# Values of minimum direct gap and effective electron mass in crystals of space group I-42m

The table lists the minimum direct gap and effective electron mass of 6 crystals of space group I-42m, calculated with LDA in Quantum ESPRESSO. The crystal structures were relaxed beforehand with PBEsol.

```json
[
  {"crystal": "Al4AsP3", "minimum direct gap (eV)": 1.4, "electron mass (mₑ)": 0.30},
  {"crystal": "HfSn3O8", "minimum direct gap (eV)": 1.9, "electron mass (mₑ)": 0.23},
  {"crystal": "BaSrZr2O6", "minimum direct gap (eV)": 3.5, "electron mass (mₑ)": 0.71},
  {"crystal": "LaYAl2O6", "minimum direct gap (eV)": 3.6, "electron mass (mₑ)": 0.63},
  {"crystal": "BaSrHf2O6", "minimum direct gap (eV)": 3.9, "electron mass (mₑ)": 0.65},
  {"crystal": "Zr3HfO8", "minimum direct gap (eV)": 4.1, "electron mass (mₑ)": 0.78}
]
```

A larger minimum direct gap tends to go with a larger effective electron mass, although not in every case. One departure from the trend concerns HfSn3O8 and Al4AsP3. The minimum direct gap is 1.9 eV for HfSn3O8 and 1.4 eV for Al4AsP3, while the effective electron mass is 0.23 mₑ and 0.30 mₑ respectively, so the effective electron mass of HfSn3O8 is smaller. The effective electron mass ranges from 0.23 mₑ for HfSn3O8 to 0.78 mₑ for Zr3HfO8.